**Table of mean nearest-neighbour distance and bulk modulus for crystals that contain silver**

Listed here are the mean nearest-neighbour distance and bulk modulus of 14 crystals that contain silver. All values were obtained from PBEsol calculations run in VASP.

\begin{tabular}{lrr}
\hline
crystal & mean nearest-neighbour distance (Å) & bulk modulus (GPa) \\
\hline
AgPt (R-3m) & 2.78 & 199.64 \\
In2Ag2TeSe3 (C2) & 2.63 & 50.97 \\
LiAl3Ag2Te6 (P31m) & 2.73 & 50.17 \\
AgMo3 (Cmmm) & 2.69 & 222.65 \\
AlAg2Pd (F-43m) & 2.72 & 143.65 \\
MgCd3Ag4 (Im-3m) & 2.86 & 91.51 \\
AgAuPd2Sn2 (P-3m1) & 2.73 & 132.43 \\
Al5NiAg2 (Pmm2) & 2.58 & 105.89 \\
Ag2Mo (Immm) & 2.67 & 167.15 \\
Al2CuAgTe4 (I-4) & 2.60 & 53.84 \\
In3AgAs2Se2 (P-4m2) & 2.62 & 54.85 \\
Li2AgI3 (Cmc2\_1) & 2.75 & 19.22 \\
Sr2AgIO6 (Fm-3m) & 2.14 & 111.50 \\
AgI (rock salt) & 2.99 & 47.06 \\
\hline
\end{tabular}

In this set of crystals, bulk modulus and mean nearest-neighbour distance do not appear to be related in any clear way. The mean bulk modulus is 51.66 GPa for the 3 crystals that contain tellurium and 117.78 GPa for all others in the table.